Data memo: density and mean nearest-neighbour distance of crystals that contain tantalum

Scope: 13 crystals that contain tantalum. Quantities: density and mean nearest-neighbour distance. Method: PET-OMAD-S, run in UPET. The mean atomic mass is given for reference. It comes from the formula, not from the calculations.

| crystal | structure | mean atomic mass (u) | density (g/cm³) | mean nearest-neighbour distance (Å) |
|---|---|---|---|---|
| Ta3Hg | Cu3Au type | 185.86 | 17.4 | 2.93 |
| Ta2CN | P4/nmm | 96.98 | 15.0 | 2.18 |
| TiTa2W | C2/m | 148.40 | 14.8 | 2.78 |
| TaVWP3 | Cm | 84.78 | 9.9 | 2.41 |
| TaNb3As2P2 | Cm | 83.93 | 8.5 | 2.53 |
| TaSiC2 | P-4m2 | 58.26 | 7.9 | 1.96 |
| HfTiTa2Si8 | Pm | 67.74 | 7.6 | 2.51 |
| ZrTa2MoSi8 | C222 | 64.48 | 7.4 | 2.55 |
| TiTaAl2 | I4/mmm | 70.70 | 7.4 | 2.79 |
| Ba2TaBiO6 | Pmm2 | 76.06 | 7.3 | 2.13 |
| Ti2TaSi6 | C222 | 49.47 | 5.9 | 2.54 |
| Li2TaVO6 | P4/m | 34.18 | 5.5 | 1.97 |
| SrLi2Ta2S7 | I4/mmm | 57.32 | 4.8 | 2.47 |

Sorting by density shows a tendency: a higher density is usually paired with a higher mean atomic mass. Compare TaSiC2 and Ba2TaBiO6. The density is 7.9 g/cm³ for TaSiC2 and 7.3 g/cm³ for Ba2TaBiO6, and the mean atomic mass is 58.26 u for TaSiC2 and 76.06 u for Ba2TaBiO6. The crystal with the higher density thus has the lower mean atomic mass, against the tendency. The lower density of Ba2TaBiO6 compared with TaSiC2, despite heavier atoms, follows from a larger volume per atom: 17.42 Å³ against 12.17 Å³. Density is the ratio of mean atomic mass to volume per atom.